**Minimum direct gap, density and volume per atom of crystals of space group C222_1**

The minimum direct gap, density and volume per atom of 16 crystals of space group C222_1, calculated at the r2SCAN level with VASP, are listed in the table. The mean atomic mass column is determined by the formula of each crystal, not by the calculations.

| crystal | minimum direct gap (eV) | mean atomic mass (u) | density (g/cm³) | volume per atom (Å³) |
|---|---|---|---|---|
| SnSiO4 | 3.72 | 35.13 | 3.6 | 16.076 |
| SnPbF4 | 3.55 | 66.98 | 6.3 | 17.529 |
| CsCuBr3 | 0.46 | 87.23 | 4.6 | 31.383 |
| SiGeO4 | 5.12 | 27.45 | 3.2 | 14.335 |
| Zn2CdTe3 | 1.51 | 104.33 | 5.7 | 30.637 |
| SiO2 | 6.33 | 20.03 | 2.2 | 14.945 |
| GeO2 | 4.17 | 34.88 | 3.6 | 16.252 |
| K4ZnSb2 | 1.44 | 66.47 | 2.8 | 39.220 |
| CO2 | 7.76 | 14.67 | 3.1 | 7.882 |
| K4ZnBi2 | 0.88 | 91.39 | 3.7 | 41.002 |
| AlIn2Sb3 | 0.66 | 103.65 | 5.2 | 33.160 |
| SnO2 | 2.80 | 50.24 | 3.7 | 22.715 |
| AlGa2Sb3 | 0.85 | 88.62 | 5.1 | 29.100 |
| K4ZnAs2 | 1.32 | 53.09 | 2.6 | 33.456 |
| K4ZnP2 | 1.60 | 40.53 | 2.1 | 31.369 |
| Na2MgSiO4 | 4.46 | 20.30 | 2.6 | 12.735 |

As a general tendency, crystals whose mean atomic mass is higher also have a higher density. This tendency is not followed by K4ZnP2 and CO2. Although the mean atomic mass of K4ZnP2 is higher (40.53 u against 14.67 u), its density of 2.1 g/cm³ is lower than the 3.1 g/cm³ of CO2.

More room per atom (31.369 Å³ against 7.882 Å³) explains why K4ZnP2 is less dense than CO2, in spite of the heavier atoms of K4ZnP2. The densities range from 2.1 g/cm³ for K4ZnP2 to 6.3 g/cm³ for SnPbF4.